Computed work function and surface energy for films with (100) faces

The work function and surface energy in this table came from PBEsol calculations run in GPAW, one for each of the 14 films with (100) faces.

| crystal | crystal structure | film | work function (eV) | surface energy (J/m²) |
|---|---|---|---|---|
| CoNiSi4(100) | C2/m | 6.2 Å | 5.064 | 1.487 |
| PdIrSi2(100) | Pmn2_1 | 5.2 Å | 4.878 | 2.025 |
| CoCuGe2(100) | Pmn2_1 | 3.5 Å | 4.697 | 1.436 |
| HfSiS(100) | P4/nmm | 5.3 Å | 4.467 | 1.965 |
| VMnAs(100) | P4/nmm | 7.1 Å | 4.394 | 1.660 |
| V2Al5(100) | P4/mbm | 9.0 Å | 4.242 | 2.082 |
| Si2Sn(100) | I4/mmm | 6.7 Å | 4.153 | 0.461 |
| RuPb2(100) | rutile | 10.1 Å | 3.973 | 1.042 |
| CaNi2P2(100) | I4/mmm | 7.7 Å | 3.943 | 1.375 |
| MgPb(100) | Pmma | 10.7 Å | 3.786 | 0.453 |
| Li2CdAg(100) | F-43m | 11.4 Å | 3.768 | 0.798 |
| Cs2NbCuSe4(100) | Fddd | 4.3 Å | 3.558 | 0.871 |
| Ca4SbPO(100) | I4mm | 11.3 Å | 3.061 | 0.889 |
| Na3In(100) | I4/mmm | 4.8 Å | 2.703 | 0.276 |

Looking down the surface energy column, V2Al5(100) came out on top with 2.082 J/m², while Na3In(100) was at the other end with 0.276 J/m². On the whole, surface energy and work function moved together here. Where the surface energy was higher, the work function was mostly larger. An exception we marked was V2Al5(100). Its surface energy of 2.082 J/m² was higher than the 1.487 J/m² of CoNiSi4(100), but its work function of 4.242 eV came out smaller than the 5.064 eV of CoNiSi4(100).